Calculations with PW91 in GPAW 26.7.0 have given us the transverse speed of sound and elastic constant C44 of 7 elemental crystals, which are set out in the table below.

```
crystal  structure  transverse speed of sound (km/s)  C44 (GPa)
Te          P3_221                              1.59      30.43
Ta             bcc                              1.95      70.78
Sn         diamond                              1.95      26.08
Ti             fcc                              2.74      58.60
Ge         diamond                              2.94      52.58
Mo             bcc                              3.37      97.32
Si         diamond                              5.25      74.63
```

Looking across the table, the elastic constant C44 and the transverse speed of sound mostly move together, so that a higher elastic constant C44 usually comes with a higher transverse speed of sound. This tendency does not hold everywhere. Ta has a higher elastic constant C44 than Ge (70.78 GPa against 52.58 GPa), yet its transverse speed of sound of 1.95 km/s is lower than the 2.94 km/s of Ge. The highest transverse speed of sound in the table belongs to Si (5.25 km/s), and the lowest to Te (1.59 km/s).